**Table of electron affinity, band gap and ionisation energy for films that contain silicon**

Calculated values of electron affinity, band gap and ionisation energy are given below for 9 films that contain silicon. All were obtained with PBEsol in Quantum ESPRESSO.

| crystal | crystal structure | film | electron affinity (eV) | band gap (eV) | ionisation energy (eV) |
|---|---|---|---|---|---|
| Si5Sn(11-20) | P3m1 | 4.0 Å, H-capped | 3.1 | 1.99 | 5.056 |
| SiGeN2O(010) | Cm | 8.9 Å | 4.6 | 1.98 | 6.583 |
| SiO2(110) | – | 12 Å, O at the surface | 4.0 | 3.94 | 7.982 |
| Si3SeO5(110) | – | 11 Å, Se at the surface | 4.0 | 2.51 | 6.483 |
| Si5C(100) | Imm2 | 3.5 Å | 4.4 | 0.84 | 5.215 |
| SiSn(11-20) | P3m1 | 4.2 Å, H-capped | 3.1 | 1.89 | 4.964 |
| Si6Ge3C(010) | Cm | 7.5 Å | 4.6 | 0.16 | 4.748 |
| MgSiO3(100) | – | 12 Å, O at the surface | 3.2 | 4.56 | 7.745 |
| ZrSiO4(110) | F-43m | 8.8 Å | 4.8 | 1.12 | 5.903 |

At the ends of the range of the ionisation energy stand SiO2(110) (7.982 eV) and Si6Ge3C(010) (4.748 eV). Crystals with a higher ionisation energy tend to have a larger band gap as well, though not without exceptions. One departure from this is found for Si5C(100) compared with SiSn(11-20). The ionisation energy is higher for Si5C(100) (5.215 eV against 4.964 eV), but the band gap is smaller (0.84 eV against 1.89 eV). The tendency is also broken by ZrSiO4(110) and Si5Sn(11-20): the ionisation energy is higher for ZrSiO4(110) (5.903 eV) than for Si5Sn(11-20) (5.056 eV), yet the band gap of ZrSiO4(110), 1.12 eV, is smaller than the 1.99 eV found for Si5Sn(11-20). Averaged over the 5 crystals that contain oxygen, the ionisation energy is 6.939 eV. For the remaining crystals the average is 4.996 eV.